**A table of longitudinal speed of sound, formation energy and mean nearest-neighbour distance for crystals of three elements**

Calculations with PBEsol in the unnamed plane-wave code provide the longitudinal speed of sound, formation energy and mean nearest-neighbour distance of the 11 crystals of three elements gathered in the table below.

```
crystal            longitudinal speed of sound (km/s)  formation energy (eV/atom)  mean nearest-neighbour distance (Å)
Th8Cd3Cu (P422)                                   3.2                      −0.040                                 3.04
Ba2SnAs2 (Cmc2_1)                                 3.3                      −0.923                                 2.91
BaAlGa (P-6m2)                                    4.1                      −0.352                                 2.91
PdPtSn8 (C222)                                    3.6                      −0.315                                 2.78
In3AsP2 (Imm2)                                    4.5                      −0.201                                 2.56
ThWB4 (Cmmm)                                      6.8                      −0.585                                 2.05
ThMoB4 (Cmmm)                                     7.3                      −0.621                                 2.05
RuWN2 (P3m1)                                      5.9                       0.061                                 2.00
TaCuO3 (R-3c)                                     5.9                      −2.056                                 1.98
VWC2 (R3m)                                        5.9                       0.295                                 1.96
TaSiN2 (P3m1)                                     6.9                      −0.834                                 1.83
```

The mean nearest-neighbour distance and the longitudinal speed of sound tend to run in opposite directions: where the mean nearest-neighbour distance is larger, the longitudinal speed of sound is mostly lower. A departure from this tendency is seen for ThMoB4 and VWC2. Of the two, ThMoB4 has the larger mean nearest-neighbour distance, 2.05 Å compared with 1.96 Å, whereas its longitudinal speed of sound, 7.3 km/s, is higher than the 5.9 km/s of VWC2.

Averaged over the 3 crystals that contain tungsten, the longitudinal speed of sound comes to 6.2 km/s, compared with 4.8 km/s for the remainder. Among these crystals the longitudinal speed of sound is highest for ThMoB4, at 7.3 km/s, and lowest for Th8Cd3Cu, at 3.2 km/s.